Calculated substitution energy and density of states near the Fermi level for point defects in crystals that contain oxygen

This section reports calculated substitution energy and density of states near the Fermi level for 13 point defects in crystals that contain oxygen. All values come from r2SCAN calculations carried out in VASP.

```
crystal	crystal structure	defect	substitution energy (eV)	DOS within 0.4 eV of the Fermi level (states/eV per atom)
Ag2O	CdI2 type	Cd-doped, cell of 27 atoms	-1.585	0.490
BaRuO3	P6_3/mmc	P-doped, cell of 30 atoms	4.439	0.594
CaCuO2	P4/mmm	Cl-doped, cell of 32 atoms	2.107	0.161
CdO	rock salt	In-doped, cell of 32 atoms	-1.017	0.035
RhO2	P4_2/mnm	F-doped, cell of 24 atoms	-0.935	0.544
Nb4O5	P4_2/nmc	F-doped, cell of 36 atoms	-0.152	0.255
IrO2	Pa-3	In-doped, cell of 24 atoms	-1.575	0.590
RuO2	P4_2/mnm	H-doped, cell of 24 atoms	2.689	0.595
KSrNbPO6	F-43m	Sc-doped, cell of 40 atoms	-4.996	0.260
SrPd3O4	Pm-3n	N-doped, cell of 32 atoms	3.219	0.284
RuO3	P6_322	Cl-doped, cell of 24 atoms	0.933	0.489
MgCu2O3	Pmmn	F-doped, cell of 48 atoms	-0.790	0.369
Ba2NaTa3O9	P-3m1	N-doped, cell of 30 atoms	2.421	0.178
```

In terms of substitution energy, P-doped BaRuO3 (4.439 eV) and Sc-doped KSrNbPO6 (-4.996 eV) mark the two ends of the range. The substitution energy and the density of states near the Fermi level do not appear to be related in any consistent way here. A mean substitution energy of 2.687 eV is found for the 3 crystals that contain ruthenium, and one of -0.330 eV for those that do not. The defects are neutral, and their energies are for atoms exchanged with the pure elements.